### Project table of films that contain aluminium with electron affinity, band gap and ionisation energy

What follows are 7 films that contain aluminium with their electron affinity, band gap and ionisation energy. Every value comes from our own optB88-vdW calculations in SIESTA. The crystal structures were relaxed beforehand with PBEsol, not with the method used for these values.

| crystal | crystal structure | film | electron affinity (eV) | band gap (eV) | ionisation energy (eV) |
|---|---|---|---|---|---|
| Al2B3SbN6(11-20) | – | 9 Å, Sb at the surface | 1.94 | 3.1 | 5.0 |
| ScAl3N4(010) | Cm | 8.0 Å | 2.43 | 2.6 | 5.0 |
| AlBiO3(11-20) | R3c | 8.0 Å | 3.81 | 2.1 | 5.9 |
| AlBN2(010) | Cm | 5.3 Å | 3.21 | 2.0 | 5.2 |
| AlGa3In2N6(10-10) | P31m | 9.9 Å | 4.26 | 1.3 | 5.5 |
| AlGa2In2P5(010) | Imm2 | 7.9 Å | 4.19 | 1.2 | 5.3 |
| Al2GaAs3(11-20) | P3m1 | 6.0 Å | 4.99 | 0.3 | 5.3 |

Where the band gap is larger, the electron affinity is usually smaller. Take AlBiO3(11-20) (band gap 2.1 eV, electron affinity 3.81 eV) and AlBN2(010) (band gap 2.0 eV, electron affinity 3.21 eV). The first has the larger band gap, but its electron affinity is larger, which goes against the trend. For the 3 entries that contain gallium, the mean electron affinity comes to 4.48 eV. For all other entries it is 2.85 eV.